Young's modulus and lattice parameter a for a set of crystals of space group P3m1 that contain sulfur

The Young's modulus and lattice parameter a given here for 9 crystals of space group P3m1 that contain sulfur are calculated values, obtained with r2SCAN+D3(BJ) in VASP.

```
crystal,Young's modulus (GPa),a (Å)
In4TeSeS2,39,4.0241
Al4TeSe2S,46,3.7803
Ga4TeSeS2,50,3.7540
SnSeS,53,3.7368
Al4TeSeS2,48,3.7351
ZrSeS,60,3.7293
HfSeS,63,3.6829
GeSeS,62,3.5014
TiSeS,69,3.4664
```

A higher Young's modulus is in general accompanied by a smaller lattice parameter a. An exception is formed by Ga4TeSeS2 and Al4TeSeS2: Ga4TeSeS2 has the higher Young's modulus (50 GPa against 48 GPa), yet its lattice parameter a is larger (3.7540 Å against 3.7351 Å). The 4 crystals that contain tellurium have a mean Young's modulus of 46 GPa, against 61 GPa for the remaining ones. No steady trend in the Young's modulus is seen along the series TiSeS 69 GPa, ZrSeS 60 GPa, HfSeS 63 GPa, in which a single element moves down its group. Values of Young's modulus extend from 39 GPa, calculated for In4TeSeS2, up to 69 GPa, calculated for TiSeS.